## Calculated volumes per atom of crystals that contain lead

The table below lists the volumes per atom I have calculated so far for 13 crystals that contain lead, using PBEsol in GPAW. I list the mean atomic mass for reference. It comes from the chemical formula, not from the calculations.

| crystal | structure | volume per atom (Å³) | mean atomic mass (u) |
|---|---|---|---|
| PtPb2 | I4/mcm | 23.079 | 203.2 |
| Pb4Se3S | Pmm2 | 27.650 | 137.2 |
| BaPb2P2 | P-3m1 | 30.014 | 122.7 |
| CaPb2SbP | P3m1 | 29.623 | 121.4 |
| PbS | zinc blende | 34.883 | 119.6 |
| HgPbS2 | P3m1 | 29.610 | 118.0 |
| CdPbO2 | P4/mmm | 15.167 | 87.9 |
| Si2Ge4SnPb | P3m1 | 25.498 | 84.1 |
| NiPbS2 | P-3m1 | 18.186 | 82.5 |
| Si3Ge6Sn2Pb | Cm | 25.110 | 80.4 |
| Rh2Pb2O5 | P4/mmm | 13.524 | 77.8 |
| PbZrO3 | cubic perovskite | 14.134 | 69.3 |
| ScAlSnPbO6 | R3 | 11.942 | 49.4 |

Of the crystals in the table, PbS has the largest volume per atom (34.883 Å³) and ScAlSnPbO6 the smallest volume per atom (11.942 Å³). On the whole, a larger volume per atom is mostly found in the crystals whose mean atomic mass is higher.

The trend fails for PtPb2 and PbS. PtPb2 leads in mean atomic mass, 203.2 u to 119.6 u, and yet its volume per atom of 23.079 Å³ is smaller than the 34.883 Å³ of PbS. Among the crystals that contain oxygen, 4 in all, the volume per atom averages 13.692 Å³, against 27.073 Å³ for the others.